# Crystals of space group P6_3/mmc: densities of states near the Fermi level

The densities of states near the Fermi level of 7 crystals of space group P6_3/mmc are shown below. They were computed with VASP 6.6.1 at the LAK level. All structures were first relaxed with PBEsol. The values were then calculated on these structures. Unlike the other values, the mean atomic mass follows directly from the formula.

\begin{tabular}{lrr}
\hline
crystal & DOS within 0.2 eV of the Fermi level (states/eV per atom) & mean atomic mass (u) \\
\hline
LaGaPb & 0.3 & 139 \\
TlGeN2 & 0.3 & 76 \\
TaC & 0.4 & 96 \\
Pd2Ge & 0.4 & 95 \\
Pt2Ge & 0.5 & 154 \\
Ni2Ge & 0.6 & 63 \\
La2In & 1.2 & 131 \\
\hline
\end{tabular}

Down the group, the density of states near the Fermi level changes direction: Ni2Ge 0.6 states/eV per atom, Pd2Ge 0.4 states/eV per atom, Pt2Ge 0.5 states/eV per atom. Knowing the mean atomic mass of a crystal in this table says little about its density of states near the Fermi level.